## Calculated change in volume per atom and distance to the site's neighbours of point defects in crystals that contain arsenic

For a first look at point defects in crystals that contain arsenic, the table shows the change in volume per atom and distance to the site's neighbours of 6 of them, as calculated with SevenNet-l3i5 in SevenNet.

| crystal | crystal structure | defect | change in volume (%) | mean distance to neighbours (Å) |
|---|---|---|---|---|
| Ga2SbAs | Pmm2 | Bi-doped, cell of 24 atoms | 2.82 | 2.72 |
| Li4Fe4As3P | Amm2 | 12.5% Au | 1.74 | 2.89 |
| Al4Ga2Sb5As | P3m1 | Pb-doped, cell of 48 atoms | 1.26 | 2.93 |
| Al8SbAs7 | C2 | 3.57% Sn | 1.03 | 2.67 |
| Ga3Sb2As | Imm2 | Si-doped, cell of 30 atoms | -0.55 | 2.53 |
| B6As | R-3m | 4.17% C | -0.74 | 1.76 |

Crystals with a larger distance to the site's neighbours mostly have a larger change in volume per atom as well. The trend is not followed by Pb-doped Al4Ga2Sb5As and Bi-doped Ga2SbAs. The distance to the site's neighbours of Pb-doped Al4Ga2Sb5As is larger (2.93 Å, against 2.72 Å for Bi-doped Ga2SbAs), while the change in volume per atom of Pb-doped Al4Ga2Sb5As, at 1.26 %, is smaller than the 2.82 % of Bi-doped Ga2SbAs. The largest change in volume per atom belongs to Bi-doped Ga2SbAs (2.82 %), and the smallest to B6As with 4.17% C (-0.74 %).